Here are 12 crystals that contain bismuth with their minimum direct gaps. The values come from PBEsol calculations run in GPAW. The crystal structures were relaxed beforehand with a different method, PBE. The mean atomic mass column comes straight from the formula, not from the calculations.

| crystal | structure | mean atomic mass (u) | minimum direct gap (eV) |
|---|---|---|---|
| NbSi2BiO8 | I-4m2 | 40.5 | 1.0 |
| KTi2BiO6 | Amm2 | 44.0 | 3.0 |
| Sr2VBiO6 | I4/m | 53.1 | 0.8 |
| BaNaHfBiO6 | F-43m | 64.4 | 1.2 |
| Sr2TaBiO6 | Pmm2 | 66.1 | 2.1 |
| SrSnBi2O6 | R32 | 72.0 | 0.6 |
| Ba2TaBiO6 | Fm-3m | 76.1 | 2.5 |
| Bi2O3 | R-3c | 93.2 | 2.5 |
| Bi2SO2 | I4/mmm | 96.4 | 1.5 |
| Cs3BiSbBr9 | P3m1 | 103.5 | 2.3 |
| Cs2TlBiBr6 | Fm-3m | 115.9 | 1.6 |
| Ge2Bi2Te4S | Cm | 122.9 | 0.2 |

At the top end for minimum direct gap is KTi2BiO6 with 3.0 eV. At the bottom is Ge2Bi2Te4S with 0.2 eV. As far as this table goes, the mean atomic mass doesn't follow the minimum direct gap in any consistent way.